# Density of states near the Fermi level and mean nearest-neighbour distance of crystals that contain antimony

For 10 crystals that contain antimony, the table gives density of states near the Fermi level and mean nearest-neighbour distance. The values come from LDA calculations run in SIESTA 5.4.2.

| crystal | structure | DOS within 0.2 eV of the Fermi level (states/eV per atom) | mean nearest-neighbour distance (Å) |
|---|---|---|---|
| AlBSb2 | R3m | 0.04 | 2.38 |
| Ga3SbAs2P2 | Cm | 0.07 | 2.41 |
| AlBSb2 | P3m1 | 0.07 | 2.38 |
| YSb | rock salt | 0.15 | 3.03 |
| BiSbTe3 | C2/m | 0.16 | 2.94 |
| AlBSbN | P3m1 | 0.22 | 2.18 |
| AlBSb2 | P-3m1 | 0.39 | 2.29 |
| NbBi2SbF2 | P-6m2 | 0.42 | 2.76 |
| GaInSb2 | P4/mmm | 0.55 | 2.93 |
| Ti2CuSb3 | P-4m2 | 0.75 | 2.75 |

The mean nearest-neighbour distance and the density of states near the Fermi level of these crystals vary independently, as far as the table shows. Close in mean nearest-neighbour distance, at 2.76 Å and 2.75 Å, the crystals NbBi2SbF2 and Ti2CuSb3 are far apart in density of states near the Fermi level, at 0.42 states/eV per atom and 0.75 states/eV per atom. The density of states near the Fermi level is highest for Ti2CuSb3 and lowest for AlBSb2 (R3m), at 0.75 states/eV per atom and 0.04 states/eV per atom respectively.